For 8 crystals that contain sulfur, effective electron mass and band gap were calculated with PBEsol+D3, using SIESTA. The table gives the results. Structures come from an earlier relaxation with PBEsol. The mean atomic mass is not a calculated result. It follows from the formula.

```
crystal     structure  mean atomic mass (u)  electron mass (mₑ)  band gap (eV)
Zn7Se6S          Imm2                    69               0.108          1.528
Cd7HgS8            Cm                    78               0.111          1.069
Zn7Se2S5        I-4m2                    55               0.151          1.999
Zn6Cd2SeS7       P3m1                    58               0.158          1.423
MgZn4S5           I-4                    45               0.182          2.564
Mg2SeS            R3m                    40               0.217          2.724
Mg2TeS            R3m                    52               0.223          1.460
AlGaS3             Cm                    39               0.578          1.192
```

AlGaS3 has the largest effective electron mass in the table, 0.578 mₑ. Zn7Se6S has the smallest, 0.108 mₑ. Mean atomic mass and effective electron mass tend to move in opposite directions. A higher mean atomic mass usually comes with a smaller effective electron mass. Against the trend, Cd7HgS8 has a higher mean atomic mass than Zn7Se6S, 78 u against 69 u, and an effective electron mass that is larger, 0.111 mₑ against 0.108 mₑ. Split the table into the 4 crystals that contain zinc and the rest. The mean effective electron mass is 0.150 mₑ in the first group and 0.282 mₑ in the second.